**Crystals of space group R-3, formation energy and band gap**

Below are 8 crystals of space group R-3 with their formation energy and band gap. I computed every value in the unnamed code at the HSE06 level.

| crystal | formation energy (eV/atom) | band gap (eV) |
|---|---|---|
| MgGeO3 | −2.203 | 6.00 |
| La2CdSiO6 | −2.831 | 5.51 |
| CoPtBr6 | −0.544 | 1.94 |
| MgGeS3 | −0.698 | 1.86 |
| SnPb3O6 | −1.075 | 1.73 |
| MgGeSe3 | −0.558 | 0.56 |
| CuAg5Sn6 | 0.081 | 0.00 |
| PdSnCl6 | −0.632 | 0.00 |

Most crystals with a higher formation energy come out with a smaller band gap. This does not hold for CoPtBr6 and SnPb3O6: CoPtBr6 has the higher formation energy of the two, −0.544 eV/atom against −1.075 eV/atom, and still the larger band gap, 1.94 eV against 1.73 eV. The 3 crystals that contain oxygen have a mean formation energy of −2.036 eV/atom, the others one of −0.470 eV/atom.